### Table of distance to the site's neighbours, density of states near the Fermi level and change in volume per atom, point defects in crystals that contain scandium

Calculation setup: PBEsol, code GPAW. The table gives distance to the site's neighbours, density of states near the Fermi level and change in volume per atom for 11 point defects in crystals that contain scandium.

\begin{tabular}{lrrrrr}
\hline
crystal & crystal structure & defect & mean distance to neighbours (Å) & DOS within 0.4 eV of the Fermi level (states/eV per atom) & change in volume (\%) \\
\hline
ScAl2As3 & P-6m2 & 12.5\% Pb & 2.887 & 0.344 & 3.86 \\
ScNbSi & Fmmm & 25\% Al & 2.738 & 0.719 & 2.09 \\
NaLi6Sc & R-3m & Ga-doped, cell of 32 atoms & 2.844 & 0.731 & -1.56 \\
ScTaGe2Te2 & P4mm & Bi-doped, cell of 24 atoms & 2.897 & 0.332 & 2.87 \\
Sc2AgGeN4 & P-6m2 & Mo-doped, cell of 32 atoms & 1.996 & 0.114 & 0.41 \\
ScTaC2 & R-3m & W-doped, cell of 28 atoms & 2.179 & 0.174 & -0.76 \\
Sc3Ir2RuP3 & Amm2 & 16.7\% As & 2.596 & 0.458 & 1.58 \\
ScTi3N4 & Cmmm & 25\% C & 2.139 & 0.308 & 1.74 \\
YSc3B8 & P6/mmm & C-doped, cell of 24 atoms & 1.730 & 0.293 & -1.52 \\
ScIr2 & cubic Laves & Lu-doped, cell of 24 atoms & 3.093 & 0.781 & 0.57 \\
ScTiH4 & R-3m & Nb-doped, cell of 24 atoms & 1.949 & 0.333 & 1.00 \\
\hline
\end{tabular}

The highest density of states near the Fermi level in the table belongs to Lu-doped ScIr2 (0.781 states/eV per atom), the lowest to Mo-doped Sc2AgGeN4 (0.114 states/eV per atom). Sorting by distance to the site's neighbours roughly sorts by density of states near the Fermi level as well, with a larger distance to the site's neighbours usually meaning a higher density of states near the Fermi level. Compare Bi-doped ScTaGe2Te2 with ScNbSi with 25% Al: distance to the site's neighbours 2.897 Å against 2.738 Å, so Bi-doped ScTaGe2Te2 has the larger distance to the site's neighbours. Its density of states near the Fermi level, 0.332 states/eV per atom, is still lower than the 0.719 states/eV per atom of ScNbSi with 25% Al. A further exception is W-doped ScTaC2 against Nb-doped ScTiH4. W-doped ScTaC2 has 2.179 Å for distance to the site's neighbours and Nb-doped ScTiH4 has 1.949 Å, so W-doped ScTaC2 has the larger distance to the site's neighbours, while the density of states near the Fermi level of W-doped ScTaC2 (0.174 states/eV per atom) is lower than that of Nb-doped ScTiH4 (0.333 states/eV per atom).